### Crystals that contain oxygen compared by minimum optical phonon frequency, maximum zone-centre phonon frequency without LO shift and effective electron mass

Here are 7 crystals that contain oxygen, each with its minimum optical phonon frequency, maximum zone-centre phonon frequency without LO shift and effective electron mass as calculated by revPBE+D3(BJ). The calculations were run in CP2K.

```
crystal	structure	min. optical phonon at Γ (cm⁻¹)	max. phonon at Γ, no LO shift (cm⁻¹)	electron mass (mₑ)
RbAgO	P4/nmm	-55.6	541.4	0.522
SiO2	rutile	286.4	962.5	0.488
CaSeO4	F-43m	-239.9	841.2	0.415
Mg2GeSnO6	R3	170.0	656.9	0.303
AlInO3	R32	141.6	678.7	0.263
AlGaIn2O6	P-6m2	90.0	730.2	0.232
SiGeSn2O8	P2/m	103.9	840.1	0.203
```

The effective electron mass ranges from 0.203 mₑ for SiGeSn2O8 up to 0.522 mₑ for RbAgO. In this table, the effective electron mass and the maximum zone-centre phonon frequency without LO shift show no clear relation to each other. If any phonon frequency in the table is negative, the structure has an imaginary mode. That is enough to say that the crystal is not stable in this form.